The table lists densities of states near the Fermi level for 9 crystals that contain tin, calculated with LDA in FLEUR MaX-R8.1. Geometry relaxation was done separately, with rev-vdW-DF2. Mean atomic mass is fixed by the formula and is not a calculated quantity.

\begin{tabular}{lrr}
\hline
crystal & mean atomic mass (u) & DOS within 0.2 eV of the Fermi level (states/eV per atom) \\
\hline
SnS (P6\_3mc) & 75.4 & 0.09 \\
MoSnSe4 (P-6m2) & 88.4 & 0.34 \\
NaSn2As2 (R-3m) & 82.1 & 0.34 \\
MoSnTe3Se (P3m1) & 112.7 & 0.36 \\
CuSnO2 (P4/nmm) & 53.6 & 0.38 \\
VSn2Se6 (P-3m1) & 84.7 & 0.41 \\
TiSn2Se6 (R-3) & 84.3 & 0.50 \\
MoSn2S6 (C2/m) & 58.4 & 0.53 \\
ReSnSe4 (P-6m2) & 103.5 & 0.59 \\
\hline
\end{tabular}

No clear connection between mean atomic mass and density of states near the Fermi level is apparent here. The highest density of states near the Fermi level belongs to ReSnSe4, at 0.59 states/eV per atom. The lowest belongs to SnS, at 0.09 states/eV per atom.